**Crystals that contain boron: net spin moment per atom and density of states near the Fermi level**

The table lists the net spin moment per atom and density of states near the Fermi level of 7 crystals that contain boron, calculated with WC in SIESTA 5.4.2. The geometries used here were relaxed with PBE in a separate step.

| crystal | structure | net moment per atom (μB) | DOS within 0.2 eV of the Fermi level (states/eV per atom) |
|---|---|---|---|
| MnFe3B4 | Pm | 0.71 | 0.61 |
| FeNiB2 | Amm2 | 0.29 | 0.39 |
| FeCoB2 | Pmn2_1 | 0.29 | 0.58 |
| MnCoB2 | Pmn2_1 | 0.49 | 0.49 |
| VGe2B | R3m | 0.82 | 0.73 |
| ZrHfCo6B | P4mm | 0.29 | 0.77 |
| Fe3CoB4 | Pm | 0.44 | 0.68 |

Across the table the density of states near the Fermi level ranges from 0.39 states/eV per atom for FeNiB2 to 0.77 states/eV per atom for ZrHfCo6B. In this set, the net spin moment per atom does not follow the density of states near the Fermi level in any clear way.